This file holds outward shift of the neighbours, maximum shift of a host atom and defect formation energy for 11 point defects in crystals that contain magnesium. The values come from MACE-MPA-0 calculations run in MACE.

<table>
<tr><th>crystal</th><th>crystal structure</th><th>defect</th><th>mean outward shift of neighbours (Å)</th><th>max. shift of a host atom (Å)</th><th>defect formation energy (eV)</th></tr>
<tr><td>Mg2ZnO3</td><td>C2/m</td><td>O vacancy (next to 6 Mg), −1% biaxial strain in the (11-20) plane, cell of 23 atoms</td><td>0.01</td><td>0.022</td><td>7.41</td></tr>
<tr><td>Mg14AgSb</td><td>P-6m2</td><td>Sb-on-Mg antisite (next to 2 Ag and 10 Mg), cell of 32 atoms</td><td>0.00</td><td>0.047</td><td>−0.32</td></tr>
<tr><td>MgCd</td><td>P3m1</td><td>Cd vacancy (site 3 of 3), cell of 23 atoms</td><td>−0.03</td><td>0.070</td><td>0.51</td></tr>
<tr><td>MgTe</td><td>Cmc2_1</td><td>Mg vacancy, +1.5% biaxial strain in the (10-10) plane, cell of 31 atoms</td><td>−0.09</td><td>0.110</td><td>2.15</td></tr>
<tr><td>MgCdSn2O6</td><td>R3</td><td>Mg-on-Sn antisite (site 1 of 2), cell of 40 atoms</td><td>0.03</td><td>0.111</td><td>0.86</td></tr>
<tr><td>MgGa2GeN4</td><td>Pmm2</td><td>Ga-on-Mg antisite, cell of 32 atoms</td><td>−0.09</td><td>0.113</td><td>1.01</td></tr>
<tr><td>Ba4Mg2In2Si3Ge</td><td>Fmm2</td><td>In vacancy, cell of 23 atoms</td><td>0.06</td><td>0.259</td><td>1.35</td></tr>
<tr><td>MgZnGa4O8</td><td>F-43m</td><td>Ga vacancy, cell of 27 atoms</td><td>0.19</td><td>0.268</td><td>8.98</td></tr>
<tr><td>MgSn2O4</td><td>Imma</td><td>Sn-on-Mg antisite, cell of 28 atoms</td><td>0.27</td><td>0.362</td><td>3.19</td></tr>
<tr><td>MgSiN2</td><td>I-42d</td><td>Si-on-N antisite, cell of 32 atoms</td><td>0.25</td><td>0.426</td><td>6.95</td></tr>
<tr><td>MgZn4Te5</td><td>R3m</td><td>Te vacancy (site 4 of 5), cell of 29 atoms</td><td>0.04</td><td>1.421</td><td>2.91</td></tr>
</table>

In most cases, the maximum shift of a host atom is larger where the outward shift of the neighbours is larger. This is a tendency, not a rule. One exception is the O vacancy in Mg2ZnO3. It has a larger outward shift of the neighbours than the Ga-on-Mg antisite in MgGa2GeN4 (0.01 Å against −0.09 Å), but its maximum shift of a host atom is smaller (0.022 Å against 0.113 Å). Likewise, the Sb-on-Mg antisite in Mg14AgSb has a larger outward shift of the neighbours than the Mg vacancy in MgTe, 0.00 Å against −0.09 Å, but a smaller maximum shift of a host atom, 0.047 Å against 0.110 Å. All defects carry no charge. Atoms are exchanged with the pure elements when computing the energies.